Calculations with PBE in CP2K gave the distance to the site's neighbours and change in volume per atom shown here. The set covers 21 point defects in crystals that contain ruthenium.

| crystal | crystal structure | defect | mean distance to neighbours (Å) | change in volume (%) |
|---|---|---|---|---|
| LaRu2SbO6 | R3 | 16.7% N | 1.8360 | 2.80 |
| Ir3RuO8 | C2/m | 6.25% N | 1.9402 | -0.05 |
| TiRuO4 | P-42_1m | 12.5% N | 2.0817 | 2.31 |
| RhRuO4 | P2_1/c | 12.5% As | 2.1792 | 14.40 |
| Ni2RuSi6 | P-3m1 | 25% Fe | 2.3340 | -0.54 |
| Ru2Si3 | P-4c2 | 12.5% Co | 2.3773 | -1.66 |
| ZrTiRuN3 | P3m1 | 8.33% S | 2.4417 | 6.86 |
| RuAs2 | Pnnm | Si-doped, cell of 24 atoms | 2.4676 | -0.42 |
| NiRuSi2 | Pmn2_1 | 25% Al | 2.5351 | 2.11 |
| LaRu2P2 | I4/mmm | 10% Ag | 2.5504 | 1.74 |
| Ru5Si4Ge | R-3m | 8.33% Al | 2.5870 | 0.09 |
| RuSb2 | Pnnm | Cu-doped, −2.4% biaxial strain in the (001) plane, cell of 24 atoms | 2.6731 | 2.15 |
| Al2RhRu | P4/mmm | 25% Au | 2.6852 | 1.73 |
| Al6Cu2Ru | Cmmm | 8.33% Pb | 2.6976 | 4.10 |
| Al2Ru | Fddd | Hg-doped, cell of 24 atoms | 2.7456 | 2.36 |
| CuRu3 | P-6m2 | 11.1% Ag | 2.7486 | 1.03 |
| RuRe | P3m1 | 20% Pt | 2.7761 | 1.10 |
| TiVRuC | P-3m1 | 12.5% Ir | 2.8076 | 0.04 |
| IrRu5 | P-6m2 | 20% Ag | 2.8332 | 4.84 |
| SrNbRu2Si2 | P4mm | 25% Bi | 2.8681 | 5.25 |
| LaRu3B2 | P6/mmm | 25% Y | 3.1706 | -0.96 |

The distance to the site's neighbours spans from 1.8360 Å for LaRu2SbO6 with 16.7% N to 3.1706 Å for LaRu3B2 with 25% Y. No clear trend links the change in volume per atom to the distance to the site's neighbours here. Mean distance to the site's neighbours: 2.0093 Å for the 4 crystals that contain oxygen, 2.6646 Å for the others.